# Computed volume per atom, formation energy and density, crystals of space group I4/mmm

For 6 crystals of space group I4/mmm, volume per atom, formation energy and density were calculated with MACE-MPA-0, using MACE. The results are collected below.

| crystal | volume per atom (Å³) | formation energy (eV/atom) | density (g/cm³) |
|---|---|---|---|
| K3Ca2Cl7 | 32.4 | −2.28 | 1.9 |
| Ca4P2O | 22.2 | −1.71 | 2.5 |
| Hf4TaC5 | 12.2 | −0.97 | 13.0 |
| SrPd2Ge2 | 20.4 | −0.72 | 7.3 |
| YNi2Ge2 | 16.3 | −0.70 | 7.2 |
| NiCu3 | 11.7 | 0.01 | 8.9 |

K3Ca2Cl7 and NiCu3 mark the two ends of the range in volume per atom, with 32.4 Å³ and 11.7 Å³. A larger volume per atom tends to come with a lower density. The trend does not always hold. Hf4TaC5 has a larger volume per atom than NiCu3 (12.2 Å³ against 11.7 Å³), yet its density is higher: 13.0 g/cm³ compared with 8.9 g/cm³. Density is mean atomic mass over volume per atom. For Hf4TaC5, the mean atomic mass is 95 u, against 62 u for NiCu3. This is why Hf4TaC5 is the denser of the two, even though its atoms take up more room.